This table gives volume per atom and maximum zone-centre phonon frequency without LO shift for 10 crystals that contain arsenic. The values are not measured. They were calculated with PBE, using VASP 6.6.1.

```
crystal   structure  volume per atom (Å³)  max. phonon at Γ, no LO shift (cm⁻¹)
SiAs2O7      P6_3/m                  13.4                                1035.8
GaNi2As      Pmc2_1                  13.8                                 267.0
Ni4BiAs3       Pmm2                  15.9                                 270.3
AgAsS2         R-3m                  19.2                                 255.2
Ca4As2O      I4/mmm                  23.1                                 408.2
GaAlAs2       P-4m2                  23.7                                 357.9
MgSiAs2        P3m1                  24.8                                 420.7
KIn2AsC        P4mm                  27.2                                 332.0
GaIn2As3       Imm2                  27.6                                 234.9
MgSnAs2        P3m1                  28.7                                 308.8
```

The largest volume per atom in the table belongs to MgSnAs2 (28.7 Å³), and the smallest to SiAs2O7 (13.4 Å³). In this table, the maximum zone-centre phonon frequency without LO shift and the volume per atom show no clear relation.